For this report, the elastic constant C11 and formation energy of 9 crystals of space group P4/mmm that contain oxygen were calculated with SevenNet-l3i5 using SevenNet 0.13.0, and the results are collected in the following table.

| crystal | C11 (GPa) | formation energy (eV/atom) |
|---|---|---|
| Sr2NbSbO6 | 253 | -2.32 |
| Ca2ZrSnO6 | 257 | -2.58 |
| Mg2HfTiO6 | 272 | -2.54 |
| KNb2BiO6 | 277 | -2.03 |
| NaTi2BiO6 | 286 | -2.38 |
| Ba2ScTaO6 | 289 | -3.13 |
| BaCaZr2O6 | 303 | -3.15 |
| Sr3Hf2NbO9 | 333 | -3.15 |
| CaHfSO2 | 345 | -2.66 |

Crystals with a higher elastic constant C11 tend to have a lower formation energy, although this is a general tendency and not a strict rule. Not all crystals fit this pattern, as the case of KNb2BiO6 and Ca2ZrSnO6 shows: the elastic constant C11 of KNb2BiO6 is higher (277 GPa against 257 GPa), while its formation energy is higher (-2.03 eV/atom against -2.58 eV/atom).